Below are 7 crystals of space group P2/m that contain oxygen with their minimum direct gap, formation energy, effective electron mass and volume per atom, as calculated using the unnamed code with r2SCAN.

```
crystal     minimum direct gap (eV)  formation energy (eV/atom)  electron mass (mₑ)  volume per atom (Å³)
Sc4S3O3                        0.48                       -2.68                0.24                15.740
Bi4S3O3                        0.83                       -0.59                0.29                20.799
Y4S3O3                         1.21                       -2.89                0.48                18.712
LiLaZrTiO6                     2.77                       -3.31                0.77                12.462
NaLaZrTiO6                     2.84                       -3.35                0.77                12.633
BaSrZrHfO6                     4.12                       -3.61                0.54                14.346
Si3GeO8                        4.89                       -2.59                0.49                 8.158
```

Crystals with a higher formation energy mostly have a smaller effective electron mass, though not in every case. Compare LiLaZrTiO6 with BaSrZrHfO6. The formation energy of LiLaZrTiO6 is higher (-3.31 eV/atom against -3.61 eV/atom), yet its effective electron mass (0.77 mₑ) is larger than that of BaSrZrHfO6 (0.54 mₑ). At the top of the formation energy range sits Bi4S3O3 with -0.59 eV/atom. At the bottom is BaSrZrHfO6 with -3.61 eV/atom. Of the crystals in the table, 3 contain zirconium. Their mean formation energy is -3.42 eV/atom, compared with -2.19 eV/atom for the remainder.

Some of these crystals exist only on paper, and calculations like these do not tell which ones can be made.